**Table of mean nearest-neighbour distance, electron affinity and band gap for films that contain oxygen**

The table lists the mean nearest-neighbour distance, electron affinity and band gap of 7 films that contain oxygen, calculated with PBEsol in the unnamed code.

| crystal | crystal structure | film | mean nearest-neighbour distance (Å) | electron affinity (eV) | band gap (eV) |
|---|---|---|---|---|---|
| CdO(10-10) | wurtzite | 9.4 Å | 2.1222 | 5.341 | 0.4 |
| Y2O3(0001) | P-3m1 | 11.6 Å | 2.2603 | 2.192 | 4.2 |
| Mg5Zn2O7(110) | – | 10 Å, Zn at the surface | 2.0612 | 4.535 | 1.2 |
| MgTiO3(0001) | R-3 | 9.2 Å | 1.8856 | 2.298 | 3.7 |
| TaGaO4(001) | P2/c | 9.9 Å | 1.8934 | 4.089 | 2.9 |
| AlWO4(110) | C2/m | 9.7 Å | 1.8602 | 4.386 | 1.0 |
| HfSiO4(010) | Cmmm | 6.5 Å | 1.8251 | 5.312 | 2.0 |

The electron affinity and the band gap mostly move in opposite directions: crystals with a larger electron affinity usually show a smaller band gap. HfSiO4(010) and AlWO4(110) depart from this pattern. The electron affinity is larger for HfSiO4(010) (5.312 eV) than for AlWO4(110) (4.386 eV), yet the band gap of HfSiO4(010), at 2.0 eV, is larger than the 1.0 eV found for AlWO4(110).